Table of gap between filled and empty levels and maximum atomic spin moment for point defects in crystals that contain indium

In VASP, we ran HSE06+D3(BJ) calculations on 7 point defects in crystals that contain indium. The table holds the resulting gap between filled and empty levels and maximum atomic spin moment. Note the two steps: the structures were relaxed with PBEsol, and the properties were calculated afterwards with a different method.

```
crystal      crystal structure                                      defect  gap between filled and empty levels (eV)  max. spin moment of an atom (μB)
GaInN2                    P3m1  In vacancy (site 1 of 2), cell of 31 atoms                                     0.441                              0.51
Ga2In2TeSe3                  –                             8.33% As, sheet                                     0.315                              0.15
InTe                         –         In vacancy, sheet, cell of 35 atoms                                     0.113                              0.08
InS                          –            I-doped, sheet, cell of 36 atoms                                     0.000                              0.03
InAgO2                    R-3m                                    14.3% Mg                                     0.000                              0.10
GaIn3N4                   P3m1   N vacancy (site 3 of 4), cell of 31 atoms                                     0.000                              0.10
AlGaInP3                  P3m1                  Si-doped, cell of 36 atoms                                     0.000                              0.07
```

The gap between filled and empty levels and the maximum atomic spin moment tend to move together in this table, although not every pair of crystals follows the pattern. The In vacancy in InTe and InAgO2 with 14.3% Mg go against this tendency. The gap between filled and empty levels is 0.113 eV for the In vacancy in InTe and 0.000 eV for InAgO2 with 14.3% Mg, so it is larger for the In vacancy in InTe, but the maximum atomic spin moment of the In vacancy in InTe is smaller: 0.08 μB compared with 0.10 μB. The 4 crystals that contain gallium have a mean maximum atomic spin moment of 0.21 μB, the others one of 0.07 μB.